The table lists the maximum shift of a host atom and outward shift of the neighbours of 10 point defects in crystals that contain silicon, all calculated with PET-OMat-S in UPET.

| crystal | crystal structure | defect | max. shift of a host atom (Å) | mean outward shift of neighbours (Å) |
|---|---|---|---|---|
| Si5SnC6 | P3m1 | C-on-Si antisite (site 1 of 5), cell of 36 atoms | 0.229 | -0.228 |
| Si5Sn2 | R3m | Si-on-Sn antisite (site 1 of 4), cell of 42 atoms | 0.190 | -0.187 |
| Ta2W3Si5Ge5 | Cm | Si vacancy (next to 1 Ge, 4 Si, 4 Ta and 1 W), cell of 44 atoms | 0.107 | 0.006 |
| ZrSi2N4 | Pm | N vacancy (site 8 of 8), cell of 27 atoms | 0.201 | -0.012 |
| SrAuSi3 | I4mm | Si vacancy (5-fold site), +0.75% biaxial strain in the (001) plane, cell of 24 atoms | 0.386 | -0.218 |
| TiSi2 | Fddd | Si vacancy, cell of 35 atoms | 0.086 | -0.015 |
| ZrCuSiAs | P4/nmm | Cu vacancy, cell of 31 atoms | 0.061 | -0.043 |
| Ti3VSi4 | Pmmm | Si-on-V antisite, cell of 32 atoms | 0.224 | 0.037 |
| Si2Ge | C2/m | Si-on-Ge antisite (next to 1 Ge and 3 Si), cell of 24 atoms | 0.044 | -0.035 |
| SiC | P6_3mc | Si vacancy (site 2 of 2), cell of 31 atoms | 0.241 | 0.220 |

For these crystals, knowing the outward shift of the neighbours says little about the maximum shift of a host atom. At 0.220 Å, the outward shift of the neighbours of the Si vacancy in SiC is the largest in the set. That of the C-on-Si antisite in Si5SnC6, -0.228 Å, is the smallest.